## Density and volume per atom of crystals of space group Imma

Listed below are the density and volume per atom of 6 crystals of space group Imma, as calculated with r2SCAN in the unnamed plane-wave code. No calculation is involved in the mean atomic mass. It is fixed by the formula.

```
crystal    mean atomic mass (u)  density (g/cm³)  volume per atom (Å³)
PtSnTe4                   137.4              7.2                  31.9
Sn3PbSeS3                  92.3              6.0                  25.8
TaNbC2                     74.5             11.1                  11.2
ScAlGa                     47.2              4.5                  17.5
LiWAsO6                    40.2              5.1                  13.2
CoNi3Si8                   38.3              5.0                  12.8
```

Looking at the volume per atom column, the values range from 11.2 Å³ for TaNbC2 up to 31.9 Å³ for PtSnTe4. In most cases, the crystal with the higher mean atomic mass also has the larger volume per atom. An exception: TaNbC2 has a mean atomic mass of 74.5 u and LiWAsO6 one of 40.2 u, so the mean atomic mass of TaNbC2 is higher. Even so, the volume per atom of TaNbC2 (11.2 Å³) is smaller than that of LiWAsO6 (13.2 Å³).